Band gap, mean nearest-neighbour distance and effective hole mass of crystals that contain germanium

In this section we compare 10 crystals that contain germanium. With OFR2 in VASP 6.6.1, we calculate their band gap, mean nearest-neighbour distance and effective hole mass, which the table lists.

\begin{tabular}{lrrr}
\hline
crystal & band gap (eV) & mean nearest-neighbour distance (Å) & hole mass (mₑ) \\
\hline
Hf2SiGeO8 (I-4m2) & 4.95 & 1.76 & 2.717 \\
HfGeO4 (I4\_1/amd) & 4.31 & 1.81 & 2.363 \\
TiGeN2O (Cc) & 2.70 & 1.80 & 1.933 \\
Zr4PdPt3Ge4 (P-43m) & 1.04 & 2.65 & 0.414 \\
Hf4PdPt3Ge4 (P-43m) & 0.97 & 2.63 & 0.352 \\
Nb4Co4Si3Ge (P-43m) & 0.96 & 2.42 & 0.566 \\
Be2SiGeP4 (I-4) & 0.95 & 2.19 & 0.288 \\
Be2SiGeAs2P2 (P1) & 0.79 & 2.22 & 0.272 \\
Be2SiGeAs4 (I-4) & 0.73 & 2.29 & 0.215 \\
Lu4GeSnTe2 (I-4) & 0.36 & 2.78 & 0.528 \\
\hline
\end{tabular}

The effective hole mass ranges from 0.215 mₑ for Be2SiGeAs4 up to 2.717 mₑ for Hf2SiGeO8. The effective hole mass and the band gap mostly rise together: a larger effective hole mass usually comes with a larger band gap. Lu4GeSnTe2 does not follow this trend. Its effective hole mass is larger than that of Be2SiGeP4 (0.528 mₑ against 0.288 mₑ), but its band gap is smaller (0.36 eV against 0.95 eV). Averaged over the 3 crystals that contain oxygen, the effective hole mass is 2.338 mₑ. For the remaining crystals, the mean is 0.376 mₑ.